# Computed longitudinal speed of sound, mean nearest-neighbour distance, minimum optical phonon frequency and Young's modulus for a set of crystals that contain molybdenum

The table below lists the longitudinal speed of sound, mean nearest-neighbour distance, minimum optical phonon frequency and Young's modulus of 19 crystals that contain molybdenum. All values were calculated with PET-MAD-S 1.6 in UPET 0.3.1.

| crystal | structure | longitudinal speed of sound (km/s) | mean nearest-neighbour distance (Å) | min. optical phonon at Γ (cm⁻¹) | Young's modulus (GPa) |
|---|---|---|---|---|---|
| TiMoCN | R3m | 7.98 | 2.1193 | 156 | 334.9 |
| ZrTiMoSi6 | P2 | 7.84 | 2.5429 | 155 | 289.8 |
| W3MoO12 | P4/mmm | 7.66 | 1.8946 | −335 | 297.2 |
| HfTiMoSi6 | P2 | 7.10 | 2.5409 | 134 | 294.7 |
| IrMoO5 | Amm2 | 6.84 | 1.8761 | 70 | 219.7 |
| Ta2Mo2Si7Ge | P4mm | 6.83 | 2.6019 | 86 | 360.4 |
| W2MoSi5Ge | Fmm2 | 6.69 | 2.5888 | 144 | 384.7 |
| RuMoN2 | R-3m | 6.63 | 2.1483 | −245 | 271.4 |
| W2MoN3 | P-62m | 5.94 | 2.1778 | 30 | 327.9 |
| WMoAs2P2 | Cm | 5.88 | 2.3651 | 148 | 257.0 |
| TaMo3As4 | P-6m2 | 5.87 | 2.5681 | 95 | 295.0 |
| AlMo3 | P4/mmm | 5.71 | 2.7032 | 149 | 171.4 |
| TiMo3 | Cmmm | 5.55 | 2.7194 | 109 | 199.9 |
| TaMoC2 | R3m | 5.46 | 2.0395 | 98 | 113.2 |
| NbMo5 | P2/m | 5.43 | 2.7205 | 118 | 230.1 |
| Ga2Mo | P6_3/mmc | 5.10 | 2.4985 | −95 | 136.2 |
| TiTaMo2 | Heusler | 4.72 | 2.7747 | 177 | 130.1 |
| Ta3Mo5 | Pmmm | 4.71 | 2.7489 | 83 | 213.3 |
| AgMo | Cmmm | 4.57 | 2.6363 | 57 | 120.6 |

Across most of the table, the crystals with a higher longitudinal speed of sound are also the ones with a higher Young's modulus. TaMo3As4 and IrMoO5 are one counterexample. The longitudinal speed of sound of IrMoO5 (6.84 km/s) is higher than that of TaMo3As4 (5.87 km/s), but the Young's modulus of IrMoO5 (219.7 GPa) is lower than that of TaMo3As4 (295.0 GPa). The comparison of ZrTiMoSi6 with W2MoSi5Ge gives a further exception. Although ZrTiMoSi6 reaches a higher longitudinal speed of sound of 7.84 km/s, compared with 6.69 km/s for W2MoSi5Ge, its Young's modulus (289.8 GPa) is lower than that of W2MoSi5Ge (384.7 GPa). A similar longitudinal speed of sound does not mean a similar Young's modulus here. The longitudinal speed of sound is 5.46 km/s for TaMoC2 and 5.43 km/s for NbMo5, while the Young's modulus is 113.2 GPa and 230.1 GPa. Of the crystals in the table, TiMoCN has the highest longitudinal speed of sound, at 7.98 km/s, and AgMo has the lowest, at 4.57 km/s. If only the 4 crystals that contain silicon are considered, the mean longitudinal speed of sound is 7.12 km/s. The remaining crystals give a mean of 5.87 km/s.

The phonon table lists imaginary frequencies as negative numbers. Any negative value therefore indicates that the structure, as it stands, is not stable. Not every crystal considered here is necessarily one that can be made, and calculations like these do not settle the question. Some exist only on paper.